### Crystals that contain germanium: Poisson's ratio, elastic constant C11 and bulk modulus

This table holds Poisson's ratio, elastic constant C11 and bulk modulus for 17 crystals that contain germanium, all calculated in UPET at the PET-OMAD-S level.

| crystal | structure | Poisson's ratio | C11 (GPa) | bulk modulus (GPa) |
|---|---|---|---|---|
| MoSiGe | I4mm | 0.1958 | 338.9 | 185.8 |
| Ir6Si2Ge | P-6 | 0.4251 | 309.0 | 251.1 |
| ZrGeO4 | I-4m2 | 0.3602 | 299.6 | 177.7 |
| NbGe2 | P6_222 | 0.2127 | 266.7 | 144.8 |
| PdPt3SiGe3 | I4mm | 0.3679 | 251.4 | 161.9 |
| Zr4Pt7Ge6 | Im-3m | 0.3877 | 217.4 | 172.4 |
| Zr4AlGe | P-6m2 | 0.2790 | 186.0 | 106.8 |
| Hf2Si4Ge3C3 | P3m1 | 0.3715 | 150.0 | 108.6 |
| Si3Ge7 | R3m | 0.2468 | 135.6 | 70.9 |
| NaBe2Ge2 | P4/nmm | 0.2586 | 116.9 | 67.6 |
| GeSn4Te5 | I4 | 0.2732 | 103.2 | 37.8 |
| Ge11Sn3 | R3m | 0.2760 | 98.5 | 55.8 |
| Ge2Sn | I4_1/amd | 0.2828 | 92.6 | 53.1 |
| NaGe2 | CdI2 type | 0.2901 | 85.3 | 31.5 |
| GeSnTeSe | P4/mmm | 0.3085 | 84.1 | 55.0 |
| Ge4Te3Se | R3m | 0.2404 | 82.4 | 40.2 |
| Ge11Pb3 | R3m | 0.3067 | 81.0 | 49.9 |

Elastic constant C11 ranges from 81.0 GPa for Ge11Pb3 to 338.9 GPa for MoSiGe. A higher bulk modulus generally goes with a higher elastic constant C11, though not in every case. GeSnTeSe and GeSn4Te5 go against this tendency. GeSnTeSe has the higher bulk modulus (55.0 GPa against 37.8 GPa), yet its elastic constant C11 is lower: 84.1 GPa against 103.2 GPa. Ge11Pb3 is also an exception: it has the higher bulk modulus (49.9 GPa against 31.5 GPa for NaGe2), yet its elastic constant C11 is lower, at 81.0 GPa against 85.3 GPa. For the 4 crystals that contain tin, the mean elastic constant C11 comes to 94.6 GPa. The other crystals give 193.9 GPa.